Calculated gap between filled and empty levels and defect formation energy for point defects in crystals that contain selenium

The table lists gap between filled and empty levels and defect formation energy for 8 point defects in crystals that contain selenium. All values were calculated with PBE+D3(BJ) in SIESTA 5.4.2.

```
crystal	crystal structure	defect	gap between filled and empty levels (eV)	defect formation energy (eV)
BiSeBr	Pnma	Bi vacancy, cell of 23 atoms	0.00	3.08
Ga4Se3S	P3m1	Ga vacancy (site 1 of 4), cell of 31 atoms	0.00	2.75
GeAsSe	–	Ge vacancy (site 2 of 2), sheet, cell of 23 atoms	0.75	2.29
SnSeS	P3m1	Se-on-Sn antisite (next to 6 Se), cell of 36 atoms	0.70	1.55
Ga2In2TeSe3	P3m1	Te interstitial, cell of 33 atoms	0.09	2.47
Hg3Te2Se	P3m1	Hg-on-Te antisite (site 2 of 2), cell of 24 atoms	0.06	2.38
Sb4Te5Se	R-3m	Sb interstitial, cell of 31 atoms	0.00	2.94
Al4SeS3	P3m1	Se interstitial, cell of 33 atoms	1.05	-0.20
```

Compare gap between filled and empty levels and defect formation energy. In most cases, the crystal with the larger gap between filled and empty levels has the lower defect formation energy. The Ge vacancy in GeAsSe and the Se-on-Sn antisite in SnSeS are one exception. The gap between filled and empty levels of the Ge vacancy in GeAsSe is larger (0.75 eV against 0.70 eV). But its defect formation energy is higher (2.29 eV against 1.55 eV). Consider the 3 crystals that contain tellurium. On average their gap between filled and empty levels is 0.05 eV. The remaining crystals average 0.50 eV.

Two conventions apply. The defects are neutral, and atoms are exchanged with the pure elements.